Listed are 14 crystals of two elements and their net spin moment per atom and density of states near the Fermi level. The calculations used r2SCAN+rVV10 and were carried out in the unnamed code. Relaxation of the structures was done earlier, using PBE.

```
crystal  structure  net moment per atom (μB)  DOS within 0.2 eV of the Fermi level (states/eV per atom)
Ni2Cu       I4/mmm                      0.44                                                        1.1
Co3Mo     P6_3/mmc                      0.46                                                        0.7
Co2Cu       I4/mmm                      1.20                                                        0.8
Fe2O3         R-3c                      1.63                                                        0.6
FeNi        P4/mmm                      1.76                                                        0.6
Ni3Sb         R-3m                      0.28                                                        0.9
Co3Ge2       P-6m2                      0.61                                                        0.9
CoRh       WC type                      1.34                                                        0.8
Ni3Ir         R-3m                      0.77                                                        1.2
FeNi3         Pmmn                      1.29                                                        0.7
Fe4Ni         I4/m                      2.39                                                        0.6
Ni3Ru         R-3m                      0.63                                                        1.4
Co9Cu         Amm2                      1.61                                                        0.7
Co9Ag         Amm2                      1.63                                                        0.7
```

- The net spin moment per atom is largest for Fe4Ni, at 2.39 μB, and smallest for Ni3Sb, at 0.28 μB.
- Crystals with a larger net spin moment per atom tend to have a lower density of states near the Fermi level.
- Not every crystal fits. Ni3Ru has the larger net spin moment per atom (0.63 μB, against 0.28 μB for Ni3Sb) but the higher density of states near the Fermi level (1.4 states/eV per atom, against 0.9 states/eV per atom).